This page collects density of states near the Fermi level and maximum atomic spin moment for 7 point defects in crystals that contain aluminium. All values come from r2SCAN calculations in VASP 6.6.1.

| crystal | crystal structure | defect | DOS within 0.4 eV of the Fermi level (states/eV per atom) | max. spin moment of an atom (μB) |
|---|---|---|---|---|
| Al3NiPt | P3m1 | Mn-doped, cell of 30 atoms | 0.26 | 3.4 |
| Ti3Al2W3C4 | P-3m1 | 25% Fe | 0.36 | 2.7 |
| AlRu | CsCl type | 6.25% Gd | 0.69 | 6.8 |
| Al2CoPt | P4/mmm | 25% Pd | 0.29 | 1.0 |
| AlMo4S8 | F-43m | Sb-doped, cell of 26 atoms | 0.37 | 0.4 |
| TaNb3Al12 | P2/m | Ni-doped, cell of 32 atoms | 0.30 | 0.7 |
| Al2CoNi3 | P4mm | Ga-doped, cell of 24 atoms | 0.61 | 1.7 |

AlRu with 6.25% Gd shows the highest density of states near the Fermi level in the table, at 0.69 states/eV per atom, while Mn-doped Al3NiPt has the lowest, at 0.26 states/eV per atom. Sorting by maximum atomic spin moment does not bring the density of states near the Fermi level values into any clear order.